Computed values: maximum gap near the Fermi level, distance to the site's neighbours and maximum atomic spin moment of point defects in crystals that contain oxygen

Each row is one of 10 point defects in crystals that contain oxygen. The maximum gap near the Fermi level, distance to the site's neighbours and maximum atomic spin moment come from calculations with r2SCAN. The program was the unnamed code.

```
crystal	crystal structure	defect	max. gap near the Fermi level (eV)	mean distance to neighbours (Å)	max. spin moment of an atom (μB)
Si2GeO6	C2	25% Ga	4.81	1.82	0.22
Si2N2O	Cmc2_1	Cd-doped, cell of 40 atoms	4.41	2.12	0.50
GaBO3	R-3c	Zn-doped, cell of 40 atoms	4.06	1.78	0.19
LuVO4	I4_1/a	Ge-doped, cell of 24 atoms	2.77	1.77	0.13
MgSc2GeO6	P2_1/c	N-doped, cell of 40 atoms	2.71	2.12	0.61
TiO2	Pbcn	N-doped, cell of 24 atoms	1.48	2.02	0.62
Sr3GeO5	P-43m	Bi-doped, cell of 36 atoms	1.46	2.08	0.19
CaO	rock salt	6.25% Ge	1.40	2.66	0.85
In2O3	R-3c	Fe-doped, cell of 40 atoms	1.36	2.09	4.04
CaTa4O11	P6_322	P-doped, cell of 32 atoms	1.36	2.53	0.53
```

The largest maximum atomic spin moment belongs to Fe-doped In2O3, with 4.04 μB. The smallest maximum atomic spin moment belongs to Ge-doped LuVO4, with 0.13 μB. Compare the maximum atomic spin moment with the distance to the site's neighbours. In most cases the crystal whose maximum atomic spin moment is larger also has the larger distance to the site's neighbours. N-doped TiO2 and Cd-doped Si2N2O break the pattern. With 0.62 μB against 0.50 μB, N-doped TiO2 has the larger maximum atomic spin moment. Its distance to the site's neighbours of 2.02 Å is smaller than the 2.12 Å of Cd-doped Si2N2O. Another counter-example is Fe-doped In2O3 compared with P-doped CaTa4O11. The larger maximum atomic spin moment belongs to Fe-doped In2O3, with 4.04 μB against 0.53 μB. Even so, Fe-doped In2O3 has a distance to the site's neighbours of 2.09 Å, which is smaller than the 2.53 Å of P-doped CaTa4O11.